Density, volume per atom and formation energy for a set of crystals of three elements

The table lists 6 crystals of three elements together with their density, volume per atom and formation energy, calculated with PET-OMAD-S in UPET 0.3.1. No calculation enters the mean atomic mass, which is given by the formula of each crystal.

<table>
<tr><th>crystal</th><th>structure</th><th>density (g/cm³)</th><th>volume per atom (Å³)</th><th>formation energy (eV/atom)</th><th>mean atomic mass (u)</th></tr>
<tr><td>RbYAl8</td><td>C2/m</td><td>3.0</td><td>21.3</td><td>-0.045</td><td>39.0</td></tr>
<tr><td>InPS4</td><td>I-4</td><td>3.2</td><td>24.0</td><td>-0.389</td><td>45.7</td></tr>
<tr><td>Al4SbAs3</td><td>I-42m</td><td>3.9</td><td>24.3</td><td>-0.338</td><td>56.8</td></tr>
<tr><td>Al5InN6</td><td>Cm</td><td>4.1</td><td>11.2</td><td>-1.204</td><td>27.8</td></tr>
<tr><td>Zn3SeS2</td><td>Cc</td><td>4.6</td><td>20.2</td><td>-0.772</td><td>56.5</td></tr>
<tr><td>HfTiGe2</td><td>Pmn2_1</td><td>9.2</td><td>16.7</td><td>-0.701</td><td>92.9</td></tr>
</table>

A larger volume per atom goes, as a rule, with a higher formation energy. A counterexample is provided by InPS4 and RbYAl8. The volume per atom is 24.0 Å³ for InPS4 and 21.3 Å³ for RbYAl8, so that of InPS4 is larger. The formation energy is -0.389 eV/atom for InPS4 and -0.045 eV/atom for RbYAl8, so that of InPS4 is lower. The volume per atom ranges from 11.2 Å³ for Al5InN6 to 24.3 Å³ for Al4SbAs3.